The table lists the ionisation energy, electron affinity and minimum direct gap of 13 films that contain arsenic, as calculated with HSE06 in VASP. The crystal structures were relaxed with PBE before these calculations.

```
crystal,crystal structure,film,ionisation energy (eV),electron affinity (eV),minimum direct gap (eV)
Al3SbAsP(010),Imm2,6.2 Å,5.35,4.907,0.9
Al2Ga2InAs5(010),Cm,6.2 Å,5.58,4.594,1.2
Ga3SbAs2(100),I-4m2,8.4 Å,5.09,3.744,1.3
AlIn2SbAs2(11-20),P3m1,8.7 Å,5.33,3.740,1.6
In2AsP(100),Pmn2_1,8.6 Å,5.48,3.834,1.6
AlGaInAs3(11-20),P3m1,10.4 Å,5.46,3.960,1.7
AlGa2SbAs2(11-20),P3m1,8.4 Å,5.34,3.767,1.8
AlInAsP(11-20),R3m,10.3 Å,5.56,4.049,1.8
Al2AsP(11-20),P3m1,11.9 Å,5.94,3.630,2.4
GaIn2As2P(11-20),P3m1,4.2 Å,5.68,3.368,2.5
Cd2AsCl(11-20),P3m1,4.5 Å,5.92,3.417,2.8
Mg2AsI(11-20),R3m,4.4 Å,5.69,3.120,2.9
Al3AsP2(11-20),P3m1,3.9 Å,6.39,3.468,3.0
```

A tendency is seen for the minimum direct gap to be smaller in crystals whose electron affinity is larger. This does not hold for AlInAsP(11-20) and Ga3SbAs2(100). The electron affinity of AlInAsP(11-20) is larger, 4.049 eV against 3.744 eV, while its minimum direct gap is larger, 1.8 eV against 1.3 eV. The 8 crystals that contain aluminium have a mean electron affinity of 4.014 eV, the others one of 3.497 eV. The largest electron affinity in the table is found for Al3SbAsP(010) (4.907 eV), the smallest for Mg2AsI(11-20) (3.120 eV).